Below are band gaps of 9 crystals that contain strontium, calculated with HSE06@PBE using GPAW. The crystal structures were relaxed beforehand with PBE. Mean atomic masses come straight from the formulas, not from the calculations.

| crystal | band gap (eV) | mean atomic mass (u) |
|---|---|---|
| SrSnSe3 (Pnma) | 0.8 | 88.65 |
| Sr2YInTe5 (Cmc2_1) | 1.5 | 113.00 |
| BaSrZr2O6 (Pmm2) | 5.1 | 50.34 |
| SrCaBr4 (R-3m) | 5.1 | 74.55 |
| SrZrHfPbO6 (R3m) | 5.1 | 66.05 |
| SrCaO2 (R-3m) | 5.2 | 39.92 |
| BaSrCaMgGe2O8 (P3m1) | 5.3 | 40.18 |
| Ba3SrCl4F4 (I4mm) | 6.9 | 59.78 |
| BaSrF4 (Fd-3m) | 8.5 | 50.16 |

On the whole, band gap runs against mean atomic mass: where the mean atomic mass is higher, the band gap tends to be smaller. Compare Ba3SrCl4F4 with SrCaO2. Ba3SrCl4F4 has the higher mean atomic mass, 59.78 u against 39.92 u, and still its band gap of 6.9 eV is larger than the 5.2 eV of SrCaO2. The largest band gap in the table belongs to BaSrF4, at 8.5 eV, and the smallest to SrSnSe3, at 0.8 eV. BaSrZr2O6 and BaSrF4 match closely in mean atomic mass (50.34 u, 50.16 u) and still differ clearly in band gap (5.1 eV, 8.5 eV).